**Films that contain magnesium: electron affinity, ionisation energy and minimum direct gap**

The table lists the electron affinity, ionisation energy and minimum direct gap of 15 films that contain magnesium, calculated with HSE06 in the unnamed plane-wave code.

```json
[
  {"crystal": "La2MgHfO6(11-20)", "crystal structure": "R-3", "film": "5.7 Å", "electron affinity (eV)": 1.53, "ionisation energy (eV)": 6.39, "minimum direct gap (eV)": 5.001},
  {"crystal": "MgTiO3(11-20)", "crystal structure": "R3c", "film": "7.6 Å", "electron affinity (eV)": 3.25, "ionisation energy (eV)": 8.02, "minimum direct gap (eV)": 4.835},
  {"crystal": "MgCN2(11-20)", "crystal structure": "P6_3/mmc", "film": "6.5 Å", "electron affinity (eV)": 1.68, "ionisation energy (eV)": 6.28, "minimum direct gap (eV)": 4.674},
  {"crystal": "Mg2ZnSe2S(100)", "crystal structure": "Cmc2_1", "film": "18.5 Å", "electron affinity (eV)": 3.11, "ionisation energy (eV)": 6.69, "minimum direct gap (eV)": 3.580},
  {"crystal": "Mg2ZnCd2S5(100)", "crystal structure": "Imm2", "film": "6.0 Å", "electron affinity (eV)": 3.41, "ionisation energy (eV)": 6.56, "minimum direct gap (eV)": 3.147},
  {"crystal": "Mg2Zn3TeSe4(11-20)", "crystal structure": "R3m", "film": "6.2 Å", "electron affinity (eV)": 3.25, "ionisation energy (eV)": 6.30, "minimum direct gap (eV)": 3.049},
  {"crystal": "Mg2SbN3(100)", "crystal structure": "Cmc2_1", "film": "15.4 Å", "electron affinity (eV)": 2.83, "ionisation energy (eV)": 5.58, "minimum direct gap (eV)": 2.744},
  {"crystal": "Mg2Cd3Te3Se2(010)", "crystal structure": "Cm", "film": "8.9 Å", "electron affinity (eV)": 3.50, "ionisation energy (eV)": 6.14, "minimum direct gap (eV)": 2.648},
  {"crystal": "MgHgTe2(110)", "crystal structure": "I-42d", "film": "6.8 Å", "electron affinity (eV)": 3.53, "ionisation energy (eV)": 5.77, "minimum direct gap (eV)": 2.243},
  {"crystal": "SrMg2As2(11-20)", "crystal structure": "P-3m1", "film": "8.8 Å", "electron affinity (eV)": 2.76, "ionisation energy (eV)": 4.64, "minimum direct gap (eV)": 1.878},
  {"crystal": "Mg2ZnCdSe4(100)", "crystal structure": "I-42m", "film": "14.8 Å", "electron affinity (eV)": 5.15, "ionisation energy (eV)": 6.64, "minimum direct gap (eV)": 1.527},
  {"crystal": "Mg2C(111)", "crystal structure": "antifluorite", "film": "15.7 Å", "electron affinity (eV)": 1.80, "ionisation energy (eV)": 3.25, "minimum direct gap (eV)": 1.454},
  {"crystal": "Mg3N2(10-10)", "crystal structure": "P6_3/mmc", "film": "6.0 Å", "electron affinity (eV)": 2.55, "ionisation energy (eV)": 3.92, "minimum direct gap (eV)": 1.368},
  {"crystal": "Mg6Se5S(010)", "crystal structure": "C2/m", "film": "5.7 Å", "electron affinity (eV)": 4.06, "ionisation energy (eV)": 5.08, "minimum direct gap (eV)": 1.080},
  {"crystal": "Sr2MgSb2(100)", "crystal structure": "Cmc2_1", "film": "4.7 Å", "electron affinity (eV)": 2.97, "ionisation energy (eV)": 3.98, "minimum direct gap (eV)": 1.001}
]
```

The largest minimum direct gap in the table belongs to La2MgHfO6(11-20) (5.001 eV). The smallest belongs to Sr2MgSb2(100) (1.001 eV). Ionisation energy and minimum direct gap broadly go together in this set, with a higher ionisation energy usually matched by a larger minimum direct gap. Mg2ZnCdSe4(100) and MgCN2(11-20) run against this tendency. The ionisation energy of Mg2ZnCdSe4(100) is higher (6.64 eV against 6.28 eV), yet its minimum direct gap is smaller (1.527 eV against 4.674 eV). A close agreement in ionisation energy between Mg2ZnCd2S5(100) (6.56 eV) and Mg2ZnCdSe4(100) (6.64 eV) is not reflected in their minimum direct gap, which is 3.147 eV for Mg2ZnCd2S5(100) and 1.527 eV for Mg2ZnCdSe4(100).